**Lattice parameter c, mean nearest-neighbour distance and formation energy across crystals of space group P-62m that contain tin**

I calculated the lattice parameter c, mean nearest-neighbour distance and formation energy for 6 crystals of space group P-62m that contain tin with r2SCAN, using the unnamed code, and put the results in the table below. The mean atomic mass isn't a calculated result. It follows directly from the formula.

```json
[
  {"crystal": "Ni6Sn2B", "mean atomic mass (u)": 66.7, "c (Å)": 3.06, "mean nearest-neighbour distance (Å)": 2.26, "formation energy (eV/atom)": -0.129},
  {"crystal": "HfAgSn", "mean atomic mass (u)": 135.0, "c (Å)": 4.34, "mean nearest-neighbour distance (Å)": 2.82, "formation energy (eV/atom)": -0.079},
  {"crystal": "ScAgSn", "mean atomic mass (u)": 90.5, "c (Å)": 4.33, "mean nearest-neighbour distance (Å)": 2.84, "formation energy (eV/atom)": -0.505},
  {"crystal": "LuAgSn", "mean atomic mass (u)": 133.8, "c (Å)": 4.43, "mean nearest-neighbour distance (Å)": 2.90, "formation energy (eV/atom)": -0.543},
  {"crystal": "ZrHfSn", "mean atomic mass (u)": 129.5, "c (Å)": 3.92, "mean nearest-neighbour distance (Å)": 2.92, "formation energy (eV/atom)": -0.486},
  {"crystal": "YAgSn", "mean atomic mass (u)": 105.2, "c (Å)": 4.48, "mean nearest-neighbour distance (Å)": 2.95, "formation energy (eV/atom)": -0.662}
]
```

As a rule, a larger lattice parameter c goes along with a lower formation energy in this table, though it doesn't hold for every pair. HfAgSn and ZrHfSn go against it. The lattice parameter c of HfAgSn is larger than that of ZrHfSn (4.34 Å and 3.92 Å), but the formation energy of HfAgSn is higher: -0.079 eV/atom compared with -0.486 eV/atom. The lattice parameter c ranges from 3.06 Å for Ni6Sn2B up to 4.48 Å for YAgSn.